### Computed values of density, mean nearest-neighbour distance and formation energy, crystals that contain tantalum

This table holds the calculated density, mean nearest-neighbour distance and formation energy of 10 crystals that contain tantalum. The calculations were done in SIESTA at the WC level. The mean atomic mass in the table is not a calculated result. It follows directly from the formula.

| crystal | structure | density (g/cm³) | mean atomic mass (u) | mean nearest-neighbour distance (Å) | formation energy (eV/atom) |
|---|---|---|---|---|---|
| K2TaNbO6 | P4/mmm | 5.9 | 45 | 2.158 | −2.79 |
| Sr2TaBiO6 | Amm2 | 6.6 | 66 | 2.089 | −2.53 |
| TaNb3O8 | C222 | 6.9 | 49 | 1.992 | −2.78 |
| TaNbP2 | Imm2 | 8.9 | 84 | 2.521 | −1.06 |
| TaNbP2 | Cm | 8.9 | 84 | 2.521 | −1.06 |
| LuTaO4 | C2/c | 9.9 | 70 | 1.958 | −3.48 |
| TaO2 | I4_1/amd | 10.2 | 71 | 2.002 | −2.81 |
| Hf2TaC3 | I4/mmm | 13.4 | 96 | 2.249 | −0.97 |
| Ta2W2C3N | Fmm2 | 15.1 | 97 | 2.201 | −0.59 |
| TaW2N3 | P-62m | 15.8 | 98 | 2.199 | −0.84 |

- In most cases, the crystal with the higher formation energy also has the higher mean atomic mass.
- An exception: K2TaNbO6 has a formation energy of −2.79 eV/atom and LuTaO4 one of −3.48 eV/atom, so the formation energy of K2TaNbO6 is higher. Even so, the mean atomic mass of K2TaNbO6 (45 u) is lower than that of LuTaO4 (70 u).
- A further case that runs against the tendency: Sr2TaBiO6 has a higher formation energy than TaO2 (−2.53 eV/atom and −2.81 eV/atom), and still its mean atomic mass is lower, at 66 u compared with 71 u for TaO2.
- K2TaNbO6 and TaO2 have nearly the same formation energy (−2.79 eV/atom and −2.81 eV/atom), but clearly different values of the mean atomic mass: 45 u and 71 u.